Calculated elastic constant C44 and effective electron mass for crystals that contain iodine

For 8 crystals that contain iodine, elastic constant C44 and effective electron mass were calculated with PBEsol in VASP 6.6.1, and the table gives the results.

```json
[
  {"crystal": "CsGeI3", "structure": "R3m", "C44 (GPa)": 11.1, "electron mass (mₑ)": 0.13},
  {"crystal": "Li4PbSe2I2", "structure": "P4/mmm", "C44 (GPa)": 8.4, "electron mass (mₑ)": 0.25},
  {"crystal": "Rb2AgI3", "structure": "P-3m1", "C44 (GPa)": 10.6, "electron mass (mₑ)": 0.28},
  {"crystal": "NaAg3I4", "structure": "P-43m", "C44 (GPa)": 5.8, "electron mass (mₑ)": 0.21},
  {"crystal": "Ag2HgI4", "structure": "P-42m", "C44 (GPa)": 10.1, "electron mass (mₑ)": 0.19},
  {"crystal": "K2PtI4", "structure": "P4/mmm", "C44 (GPa)": 4.4, "electron mass (mₑ)": 0.55},
  {"crystal": "Cs2IBr", "structure": "Heusler", "C44 (GPa)": 5.5, "electron mass (mₑ)": 0.29},
  {"crystal": "RbI", "structure": "rock salt", "C44 (GPa)": 2.8, "electron mass (mₑ)": 0.33}
]
```

- The highest elastic constant C44 is that of CsGeI3, at 11.1 GPa, and the lowest is that of RbI, at 2.8 GPa.
- Effective electron mass and elastic constant C44 tend to move in opposite directions in this table.
- An exception is Rb2AgI3. Its effective electron mass, 0.28 mₑ, is larger than that of NaAg3I4, 0.21 mₑ, but its elastic constant C44, 10.6 GPa, is higher than the 5.8 GPa of NaAg3I4.